We report the density of states near the Fermi level and work function of 10 films that contain magnesium, calculated at the r2SCAN level with the unnamed code.

| crystal | crystal structure | film | DOS within 0.2 eV of the Fermi level (states/eV per atom) | work function (eV) |
|---|---|---|---|---|
| MgPd2Pt5(100) | I4/mmm | 7.8 Å | 1.075 | 5.0 |
| MgZnCuP2(11-20) | – | 8 Å, Cu at the surface | 0.372 | 5.0 |
| MgHgS2(110) | P4/mmm | 16.3 Å | 0.155 | 4.9 |
| MgNbPt2(110) | P4/mmm | 8.1 Å | 0.708 | 4.5 |
| Mg2TaPt3(101) | P4/mmm | 11.1 Å | 0.423 | 4.2 |
| MgCu4P2(001) | P4_2/mnm | 3.7 Å | 0.168 | 4.2 |
| Mg3ZnIn2(010) | P-62m | 5.0 Å | 0.361 | 4.1 |
| MgAl2Cu2(010) | – | 9 Å, Mg at the surface | 0.389 | 3.8 |
| MgB2(10-11) | P6/mmm | 6.3 Å | 0.352 | 3.7 |
| CaMg2(10-10) | P6_3/mmc | 16.2 Å | 0.689 | 3.2 |

Within this set, the work function shows no evident dependence on the density of states near the Fermi level.